# Crystals of space group P4/mmm that contain germanium: elastic constant C12, shear modulus and density

The elastic constant C12, shear modulus and density given here for 11 crystals of space group P4/mmm that contain germanium are computed values. They come from PET-OMat-S calculations carried out with UPET.

```
crystal      C12 (GPa)  shear modulus (GPa)  density (g/cm³)
Cs2GePbCl6          10                 10.8              3.7
Zn2Ge2Te3Se         38                 27.6              6.2
Co4NiRuGe4         156                 28.2              9.2
NiRuGe2            117                 32.9              9.3
CoNiGe4            109                 34.5              7.4
Ru6SiGe            194                 38.5             10.6
Pd4SiGe            128                 40.6              8.9
Fe6PtGe            120                 45.1             10.0
Co6GeSnC2          152                 49.8              8.7
Co6SiGe            146                 58.7              8.6
Mn6GaGe             23                 60.6              8.0
```

Sorting by density roughly sorts the crystals by elastic constant C12 as well. Where the density is higher, the elastic constant C12 is usually higher. An example against the trend is NiRuGe2. Its density of 9.3 g/cm³ exceeds the 8.7 g/cm³ of Co6GeSnC2. Its elastic constant C12 of 117 GPa is nonetheless lower than that of Co6GeSnC2, which is 152 GPa. Of all crystals listed, Ru6SiGe has the highest elastic constant C12 (194 GPa). Cs2GePbCl6 has the lowest elastic constant C12 (10 GPa).